Results for crystals of three elements: minimum direct gaps

Calculations with PBE+D3 in VASP give the minimum direct gaps of 9 crystals of three elements, collected in the table. The structures used here were obtained from an earlier relaxation with PBE+D3(BJ). Mean atomic masses follow from the composition and are not outputs of the calculations.

| crystal | structure | minimum direct gap (eV) | mean atomic mass (u) |
|---|---|---|---|
| CaCdBr4 | P2/m | 3.014 | 78.68 |
| Bi4S3O3 | C2 | 1.196 | 98.01 |
| In2PI | R3m | 1.160 | 96.88 |
| Zn3Pb5O8 | P4mm | 0.783 | 85.01 |
| BiSbS3 | C2/m | 0.574 | 85.38 |
| AlB5P6 | P-62m | 0.472 | 22.24 |
| AlAuSe2 | Pmn2_1 | 0.385 | 95.47 |
| Bi4Te5Se | Pm | 0.319 | 155.29 |
| InSb3Se6 | R3m | 0.216 | 95.39 |

The data give no clear link between the minimum direct gap and the mean atomic mass. With 3.014 eV, CaCdBr4 shows the largest minimum direct gap. InSb3Se6 shows the smallest, with 0.216 eV. Crystals that contain selenium, 3 in number, average 0.307 eV in minimum direct gap, while the rest average 1.200 eV.